## Calculated distance to the site's neighbours and substitution energy of point defects in crystals that contain aluminium

Listed are 7 point defects in crystals that contain aluminium and their distance to the site's neighbours and substitution energy. The calculations used HSE06 and were carried out in the unnamed code.

| crystal | crystal structure | defect | mean distance to neighbours (Å) | substitution energy (eV) |
|---|---|---|---|---|
| Zr2Al4C5 | R-3m | B-doped, cell of 33 atoms | 2.0785 | 2.651 |
| AlB2 | P6/mmm | Si-doped, cell of 24 atoms | 2.3999 | 2.158 |
| AlNi | CsCl type | Mg-doped, cell of 32 atoms | 2.6275 | 2.124 |
| AlRu | CsCl type | Pd-doped, cell of 32 atoms | 2.6314 | -1.502 |
| TaNb3Al12 | P2/m | Ni-doped, cell of 32 atoms | 2.7926 | 0.827 |
| Al2Ru | I4/mmm | Ge-doped, cell of 48 atoms | 2.7962 | 1.405 |
| Al | I4/mmm | In-doped, cell of 36 atoms | 2.9310 | 0.740 |

The distance to the site's neighbours is largest for In-doped Al, at 2.9310 Å, and smallest for B-doped Zr2Al4C5, at 2.0785 Å. In most pairs of crystals, the one with the higher substitution energy has the smaller distance to the site's neighbours. Not every crystal fits. Ge-doped Al2Ru has the higher substitution energy (1.405 eV, against -1.502 eV for Pd-doped AlRu) but the larger distance to the site's neighbours (2.7962 Å, against 2.6314 Å). These energies are for neutral defects. The pure elements serve as the source and sink of atoms.